### Table of bulk modulus and formation energy for crystals that contain silicon

The table below gives the bulk modulus and formation energy of 14 crystals that contain silicon, as calculated with PET-OMat-S in UPET 0.3.1.

```
crystal     structure  bulk modulus (GPa)  formation energy (eV/atom)
Hf5SiN8          R-3m              207.53                      −1.446
PtIrSi2            Pm              196.83                      −0.720
CoPtSi2          P4mm              190.89                      −0.486
ZrTiVSi6           P2              141.89                      −0.464
Co3PtSi8         Pmmm              159.75                      −0.451
Ti2ZnSi          Pmmm              123.95                      −0.421
TiW2MoSi8        Cmmm              191.77                      −0.399
Au2SiS3            Cc               15.76                      −0.350
Ni4PtSi2Ge       Pmm2              163.20                      −0.307
NiSi        CsCl type              171.54                      −0.279
Mg4SiSn3P8       P3m1               51.31                      −0.256
HfV2Si        Heusler              142.96                      −0.122
Si2Sn3            R3m               46.31                       0.171
Si7Ge4C3          R3m               95.47                       0.316
```

The bulk modulus generally decreases as the formation energy increases. Where the formation energy is higher, the bulk modulus is for the most part lower. An exception is found in NiSi and ZrTiVSi6. The formation energy of NiSi is higher (−0.279 eV/atom against −0.464 eV/atom), but its bulk modulus, at 171.54 GPa, is higher than that of ZrTiVSi6, at 141.89 GPa. The 4 crystals that contain platinum have a mean bulk modulus of 177.67 GPa, while the remaining crystals have a mean of 118.85 GPa.